Degree of spin polarisation near the Fermi level, density of states near the Fermi level and maximum atomic spin moment of crystals that contain cobalt

Below are degree of spin polarisation near the Fermi level, density of states near the Fermi level and maximum atomic spin moment of 13 crystals that contain cobalt. None of the values is measured. They were computed in VASP 6.6.1 with PBE. The structures were relaxed beforehand with LDA. The formula determines the mean atomic mass. No calculation was involved.

| crystal | structure | degree of spin polarisation (%) | mean atomic mass (u) | DOS within 0.2 eV of the Fermi level (states/eV per atom) | max. spin moment of an atom (μB) |
|---|---|---|---|---|---|
| Fe3CoNiPt | P3m1 | 34.99 | 80.0 | 0.9 | 2.631 |
| Mn2CoRu | Pmmm | 15.83 | 67.5 | 1.6 | 2.141 |
| CoNiPt2Si2 | R-3m | 51.99 | 94.0 | 0.7 | 1.573 |
| La2CoRuO6 | Fm-3m | 52.99 | 53.4 | 0.5 | 1.578 |
| GaInCo4 | P-6m2 | 64.28 | 70.0 | 1.7 | 1.306 |
| Mn2CoPd | Pmmm | 4.27 | 68.8 | 1.5 | 2.471 |
| YFe2CoH6 | Amm2 | 46.33 | 26.6 | 0.6 | 2.092 |
| FeCo2Ni | P4/mmm | 47.98 | 58.1 | 0.9 | 2.520 |
| Mn2FeCoB4 | Pm | 44.26 | 33.5 | 0.5 | 1.642 |
| CoW3 | Fm-3m | 15.82 | 152.6 | 1.0 | 1.091 |
| YV2CoH6 | Amm2 | 14.28 | 25.6 | 0.4 | 1.054 |
| La2Co3AuSi4 | P-4m2 | 14.00 | 76.4 | 0.7 | 1.116 |
| CoIrRu | P3m1 | 7.04 | 117.4 | 1.2 | 1.244 |

No crystal here exceeds Fe3CoNiPt in maximum atomic spin moment, at 2.631 μB. None falls below YV2CoH6, at 1.054 μB. There is no clear pattern between the density of states near the Fermi level and the maximum atomic spin moment in this data.